Calculated minimum direct gap and surface energy of films that contain scandium

The values in the table are the minimum direct gap and surface energy of 10 films that contain scandium, each calculated with PBE in VASP 6.6.1.

| crystal | crystal structure | film | minimum direct gap (eV) | surface energy (J/m²) |
|---|---|---|---|---|
| Sc2Si2O7(110) | C2/m | 5.1 Å | 3.6 | 0.886 |
| YSc2InN4(100) | I-4m2 | 9.4 Å | 0.9 | 0.890 |
| LuSc2N3(010) | Immm | 4.6 Å | 0.5 | 1.113 |
| ScAlN2(11-20) | P3m1 | 5.0 Å | 1.7 | 1.537 |
| ScTaO4(010) | C2/c | 10.8 Å | 3.7 | 0.853 |
| YSc4N5(001) | I4/m | 6.9 Å | 0.2 | 1.072 |
| ScAl3N4(010) | Cm | 4.8 Å | 2.0 | 1.817 |
| Sc5InN6(010) | Cmmm | 13.7 Å | 0.4 | 1.140 |
| ScAlGaN3(010) | C2/c | 13.9 Å | 1.7 | 1.710 |
| Y2Sc2InN5(110) | I4/mmm | 4.8 Å | 1.0 | 0.868 |

In this table, the minimum direct gap and the surface energy showed no clear relation to each other. The highest surface energy belonged to ScAl3N4(010) (1.817 J/m²), the lowest to ScTaO4(010) (0.853 J/m²). For the 3 crystals that contain aluminium, the average surface energy was 1.688 J/m². The remaining crystals averaged 0.975 J/m².